For 7 crystals that contain tin we compute the density and elastic constant C11 with SevenNet-l3i5, using SevenNet, and collect the results in the table below. The mean atomic mass does not come from the calculations. It follows directly from the formula.

```
crystal     structure  mean atomic mass (u)  density (g/cm³)  C11 (GPa)
ZnCr4SnC2       P-6m2                 52.01            7.188        249
LiAlSn2O6          R3                 36.73            5.580        268
Ni4SiSn         P-6m2                 63.59            8.539        228
NiCu2PdSn4      P-3m1                 95.88            8.376        100
CuAg2Sn       Heusler                 99.50            9.099         80
Co2AuSn         P-6m2                108.39           10.548        156
MgZnSn2O6          R3                 42.31            5.937        265
```

- Among these crystals, LiAlSn2O6 has the highest elastic constant C11, 268 GPa, and CuAg2Sn the lowest, 80 GPa.
- The table shows a general tendency for the mean atomic mass to drop as the elastic constant C11 grows.
- One exception concerns Co2AuSn and NiCu2PdSn4: Co2AuSn has the higher elastic constant C11, 156 GPa compared with 100 GPa, but its mean atomic mass, 108.39 u, is higher than the 95.88 u of NiCu2PdSn4.